**Formation energy, maximum atomic spin moment and volume per atom of crystals that contain iron**

For 15 crystals that contain iron, formation energy, maximum atomic spin moment and volume per atom were calculated with PBE using VASP. The results are given below. Unlike the other quantities, the mean atomic mass requires no calculation of the crystal. It is fixed by the formula.

| crystal | structure | formation energy (eV/atom) | mean atomic mass (u) | max. spin moment of an atom (μB) | volume per atom (Å³) |
|---|---|---|---|---|---|
| VFe10Pd12C6 | F-43m | 0.23 | 68 | 3.21 | 11.9 |
| FePdRh2 | P4mm | 0.01 | 92 | 2.88 | 13.9 |
| Na2Fe5Bi | Cmcm | 0.49 | 67 | 2.63 | 17.7 |
| Fe2IrB2 | Pnnm | -0.29 | 65 | 2.21 | 9.6 |
| Y3Fe3Bi4 | Fdd2 | -0.20 | 127 | 2.20 | 24.1 |
| YGaFe | Pnma | -0.32 | 71 | 2.16 | 18.8 |
| V3MnFeGe3 | P-31m | -0.22 | 60 | 2.08 | 13.4 |
| Al4Cd15Fe | R3 | 0.11 | 92 | 1.82 | 21.2 |
| Fe5W3Mo2P6 | Cm | -0.22 | 76 | 1.75 | 13.0 |
| Zn6Al4Fe3 | P6_3/mmc | -0.12 | 51 | 1.69 | 14.4 |
| Al2Fe6Si3Sn | P3m1 | -0.26 | 49 | 1.50 | 14.2 |
| FeCuB | Fdd2 | -0.01 | 43 | 0.68 | 10.0 |
| Ti3Be2FeC | Fd-3m | -0.39 | 33 | 0.59 | 11.7 |
| Y9V8Fe2Ge10 | Immm | -0.53 | 71 | 0.05 | 18.8 |
| Ti3Fe5P4 | Pm | -0.93 | 46 | 0.01 | 11.8 |

Crystals with a higher formation energy mostly have a larger maximum atomic spin moment as well. Compare FeCuB (formation energy -0.01 eV/atom, maximum atomic spin moment 0.68 μB) with Fe2IrB2 (formation energy -0.29 eV/atom, maximum atomic spin moment 2.21 μB). Here the crystal with the higher formation energy has the smaller maximum atomic spin moment. Formation energy ranges from -0.93 eV/atom for Ti3Fe5P4 to 0.49 eV/atom for Na2Fe5Bi.